Each of the 7 films with (0001) faces that contain zirconium in the table was calculated with PET-MAD-S 1.6 in UPET 0.3.1, and the columns give the resulting surface energy and mean nearest-neighbour distance.

```
crystal          crystal structure    film  surface energy (J/m²)  mean nearest-neighbour distance (Å)
Zr3Hf(0001)               P6_3/mmc   7.6 Å                  1.883                                3.081
Zr(0001)                    P6/mmm  11.4 Å                  2.289                                2.988
ZrTi3(0001)               P6_3/mmc   7.0 Å                  2.123                                2.842
Zr4HfSe10(0001)               R-3m  15.0 Å                  0.611                                2.695
Zr2HfS6(0001)                P-3m1   8.7 Å                  0.744                                2.568
ZrCu2P2(0001)                P-3m1  12.2 Å                  0.831                                2.342
Zr3N2(0001)                   R-3c   7.8 Å                  2.581                                2.148
```

The data give no sign of a clear connection between mean nearest-neighbour distance and surface energy.